### Summary of electron affinity and band gap for films with (001) faces

The table lists the electron affinity and band gap of 8 films with (001) faces, calculated with vdW-DF-cx in SIESTA 5.4.2. All calculations were performed on structures relaxed with PBEsol.

\begin{tabular}{lrrrr}
\hline
crystal & crystal structure & film & electron affinity (eV) & band gap (eV) \\
\hline
Al4GeO8(001) & C2/m & 22.7 Å & 4.73 & 1.984 \\
RhAsTe(001) & P2\_13 & 6.2 Å & 4.46 & 0.341 \\
HfO2(001) & Pbca & 5.0 Å & 4.08 & 3.208 \\
ZrGeO4(001) & I4\_1/a & 10.5 Å & 3.55 & 3.824 \\
ZrTiO4(001) & P2\_1 & 10.1 Å & 1.53 & 2.687 \\
La2O3(001) & P-3m1 & 12.1 Å & 1.43 & 4.020 \\
Ba2ZrO4(001) & I4/mmm & 20.2 Å & 0.38 & 2.925 \\
RbCl(001) & rock salt & 6.5 Å & 0.35 & 5.455 \\
\hline
\end{tabular}

The largest band gap in the table is found for RbCl(001) (5.455 eV), the smallest for RhAsTe(001) (0.341 eV). On the whole, the electron affinity is smaller where the band gap is larger, although the tendency is not strict. One departure from this is found for HfO2(001) compared with ZrTiO4(001). The band gap is larger for HfO2(001) (3.208 eV against 2.687 eV), but the electron affinity is larger (4.08 eV against 1.53 eV).